Below are the minimum direct gaps of 13 crystals that contain aluminium. They were calculated with PBE. The program was PySCF 2.15.1. The structures used here were not relaxed with the same method. Their relaxation had been done with LDA. Unlike the other columns, the mean atomic mass does not come from the calculations. It is read off the formula.

\begin{tabular}{lrr}
\hline
crystal & minimum direct gap (eV) & mean atomic mass (u) \\
\hline
AlB2N3 (P6\_3mc) & 5.0 & 15.1 \\
Al3InN4 (Pm-3m) & 3.4 & 31.5 \\
Al3AsP2 (P3m1) & 2.5 & 36.3 \\
Al2AsP (P3m1) & 2.2 & 40.0 \\
AlGa2P3 (P3m1) & 2.1 & 43.2 \\
TaAlPb2O6 (P4/mmm) & 1.3 & 71.8 \\
Al3SbP2 (P3m1) & 0.8 & 44.1 \\
Al3In2As5 (R3m) & 0.8 & 68.5 \\
InAlSb2 (P-4m2) & 0.7 & 96.3 \\
NbAlPb2O6 (P4/mmm) & 0.7 & 63.0 \\
AlGaIn6N8 (P3m1) & 0.5 & 56.1 \\
AlIn2Sb3 (P3m1) & 0.5 & 103.7 \\
GaAlSb2 (P3m1) & 0.3 & 85.1 \\
\hline
\end{tabular}

No crystal in the table has a minimum direct gap above that of AlB2N3, which is 5.0 eV. None has a minimum direct gap below that of GaAlSb2, which is 0.3 eV. As a rule, a larger minimum direct gap goes with a lower mean atomic mass in this table. TaAlPb2O6 and AlGaIn6N8 go against this tendency. The minimum direct gap of TaAlPb2O6 is larger, at 1.3 eV against 0.5 eV. Yet its mean atomic mass is higher, at 71.8 u against 56.1 u. Consider the 3 crystals that contain nitrogen. Their minimum direct gap has a mean of 3.0 eV. The other crystals have a mean minimum direct gap of 1.2 eV.